This table collects calculated mean nearest-neighbour distance and surface energy for 7 films that contain nickel. The method throughout is SevenNet-l3i5, and the program is SevenNet.

| crystal | crystal structure | film | mean nearest-neighbour distance (Å) | surface energy (J/m²) |
|---|---|---|---|---|
| Ni5Pt(100) | Cmmm | 3.6 Å | 2.431 | 1.78 |
| Ni2Pd(11-20) | CdI2 type | 3.9 Å | 2.429 | 1.96 |
| FeNi2(110) | I4/mmm | 7.1 Å | 2.456 | 2.03 |
| NiPtSi2(010) | Pmc2_1 | 5.9 Å | 2.280 | 1.80 |
| Ni2Pt(10-11) | P-3m1 | 6.4 Å | 2.460 | 2.08 |
| NiRu(110) | P4/mmm | 9.2 Å | 2.571 | 2.24 |
| Ni2Pd3PtSi3(010) | Amm2 | 15.8 Å | 2.368 | 1.55 |

Of the crystals listed, NiRu(110) has the highest surface energy, at 2.24 J/m², and Ni2Pd3PtSi3(010) has the lowest surface energy, at 1.55 J/m². The mean nearest-neighbour distance and the surface energy tend to go together here. Where the mean nearest-neighbour distance is larger, the surface energy is mostly higher as well. One exception is Ni5Pt(100). Its mean nearest-neighbour distance is larger than that of Ni2Pd(11-20) (2.431 Å against 2.429 Å), yet its surface energy is lower (1.78 J/m² against 1.96 J/m²).